Computed defect formation energy, outward shift of the neighbours and maximum shift of a host atom for a set of selenium vacancies in crystals that contain selenium

This table gives defect formation energy, outward shift of the neighbours and maximum shift of a host atom for 18 selenium vacancies in crystals that contain selenium. The values are not measured. They were calculated with PET-MAD-S 1.6, using UPET.

```
crystal	crystal structure	defect	defect formation energy (eV)	mean outward shift of neighbours (Å)	max. shift of a host atom (Å)
GaCd2AgSe4	Pmn2_1	Se vacancy (site 2 of 3), cell of 31 atoms	2.657	-0.600	1.19
NaCuSe	P4/nmm	Se vacancy, cell of 23 atoms	2.975	-0.401	1.17
Ga2In4Se5S	–	Se vacancy (site 4 of 5), sheet, cell of 35 atoms	2.304	-0.349	0.42
Cu2HgSnSe4	I-42m	Se vacancy, cell of 31 atoms	1.759	-0.348	1.90
ZnHg4Se5	R3m	Se vacancy (site 2 of 5), cell of 29 atoms	1.586	-0.218	2.05
MgZnSeS	P3m1	Se vacancy (next to 1 Mg and 3 Zn), cell of 47 atoms	4.242	-0.208	0.88
MgSn2Pb2Se5	Imm2	Se vacancy (next to 4 Pb and 2 Sn), cell of 29 atoms	2.506	-0.173	0.37
ZnCd2Se2S	I-4m2	Se vacancy, cell of 29 atoms	3.037	-0.108	0.76
BiSbSe3	–	Se vacancy (next to 3 Bi and 3 Sb), sheet, cell of 34 atoms	1.976	-0.104	0.48
TiSe	NiAs type	Se vacancy, cell of 35 atoms	1.507	-0.086	0.13
BiSb3Te2Se4	–	Se vacancy (site 3 of 4), sheet, cell of 19 atoms	1.519	-0.066	0.18
Ge2Sb2Se5	–	Se vacancy (next to 3 Ge and 3 Sb), sheet, cell of 35 atoms	1.780	-0.032	0.38
WSeS	–	Se vacancy, sheet, cell of 35 atoms	2.406	0.002	0.11
Zr2Ge2SeS	P4mm	Se vacancy, cell of 23 atoms	3.305	0.012	0.09
TaMoSe4	–	Se vacancy (next to 2 Mo and 1 Ta), sheet, cell of 35 atoms	3.133	0.047	0.11
CuSe2	Pa-3	Se vacancy, cell of 23 atoms	0.971	0.104	0.17
Rb2Li2SeS	P2_1/m	Se vacancy, cell of 23 atoms	5.453	0.200	0.25
Cu2GeSe3	Cc	Se vacancy (site 3 of 3), cell of 35 atoms	1.702	0.281	0.56
```

The Se vacancy in ZnHg4Se5 has the largest maximum shift of a host atom, 2.05 Å. The Se vacancy in Zr2Ge2SeS has the smallest, 0.09 Å. The table shows a tendency for the maximum shift of a host atom to decrease as the outward shift of the neighbours increases. Some crystals do not fit this tendency. The tendency does not hold for the Se vacancy in Cu2GeSe3 and the Se vacancy in TiSe. For the Se vacancy in Cu2GeSe3, the outward shift of the neighbours is 0.281 Å and the maximum shift of a host atom is 0.56 Å. For the Se vacancy in TiSe, they are −0.086 Å and 0.13 Å. So the Se vacancy in Cu2GeSe3 has the larger outward shift of the neighbours but the larger maximum shift of a host atom. The mean maximum shift of a host atom is 1.23 Å for the 3 crystals that contain zinc and 0.50 Å for the crystals that do not. All defects here carry no charge. Their energies refer to atoms exchanged with the pure elements.